I have now computed defect formation energy and maximum shift of a host atom for 11 point defects in crystals that contain aluminium with PBEsol, running the unnamed code, and the results are collected in the following table.

\begin{tabular}{lrrrr}
\hline
crystal & crystal structure & defect & defect formation energy (eV) & max. shift of a host atom (Å) \\
\hline
AlRh & CsCl type & Al-on-Rh antisite, cell of 32 atoms & 5.0 & 0.06 \\
Al4PN3 & P-43m & H interstitial, cell of 65 atoms & -0.2 & 0.94 \\
Zr2Al3Au & R-3m & Al vacancy, cell of 47 atoms & 2.7 & 0.11 \\
Hf2AlN & P6\_3/mmc & Al-on-Hf antisite, cell of 32 atoms & 2.2 & 0.08 \\
Al4GaSb5 & Imm2 & Sb-on-Ga antisite, cell of 50 atoms & 1.6 & 0.29 \\
Th3Al2 & P4/mbm & Th interstitial, cell of 31 atoms & 2.7 & 3.28 \\
Al5Cu4Ag & Cm & Al-on-Cu antisite (next to 7 Al and 4 Cu), cell of 30 atoms & 1.1 & 0.19 \\
TiAl5Co & P4/mmm & Ti vacancy, cell of 27 atoms & 1.6 & 0.04 \\
AlIn5As6 & Cm & Al interstitial, cell of 37 atoms & 2.5 & 0.12 \\
AlGa4As4P & Cm & Ga vacancy (site 1 of 4), cell of 29 atoms & 3.4 & 0.32 \\
Al3Rh2Ru & P4/mmm & Rh-on-Ru antisite, cell of 24 atoms & -1.0 & 0.02 \\
\hline
\end{tabular}

As far as these results go, there is no clear link between defect formation energy and maximum shift of a host atom. Among these results, the Rh-on-Ru antisite in Al3Rh2Ru has the lowest defect formation energy (-1.0 eV) and the Al-on-Rh antisite in AlRh the highest defect formation energy (5.0 eV).

The defect energies are for atoms exchanged with the pure elements, and all defects are neutral.